Here are the calculated minimum optical phonon frequency, Debye temperature, bulk modulus and Poisson's ratio for 10 crystals that contain lithium, obtained with LDA in VASP.

```
crystal               min. optical phonon at Γ (cm⁻¹)  elastic Debye temperature (K)  bulk modulus (GPa)  Poisson's ratio
LiCdN (half-Heusler)                            315.2                         336.08               108.9             0.36
LiBS2 (P3m1)                                    122.7                         422.23                68.2             0.35
LiAg7 (Fm-3m)                                    68.1                         265.77               119.0             0.35
LiAlAg2 (Heusler)                               109.3                         322.48                96.3             0.32
LiAuSn2 (P-3m1)                                 105.8                         174.31                44.1             0.32
Li2NbBiO6 (R3)                                  125.7                         347.76                79.2             0.32
LiHf2BiO6 (Fm-3m)                              -301.1                         451.41               191.3             0.30
Li5Br2Cl3 (R-3m)                                 51.7                         371.79                37.7             0.23
LiAlSe2 (R-3m)                                  110.9                         385.50                56.8             0.20
NaLi2As (Heusler)                               162.7                         421.80                40.1             0.19
```

Of the crystals in the table, LiCdN has the highest minimum optical phonon frequency, 315.2 cm⁻¹, and LiHf2BiO6 the lowest minimum optical phonon frequency, -301.1 cm⁻¹. Sorting by Poisson's ratio does not sort the minimum optical phonon frequency in any recognizable way.

In the phonon table, negative frequencies stand for imaginary ones. Where one appears, the structure is not stable in this form.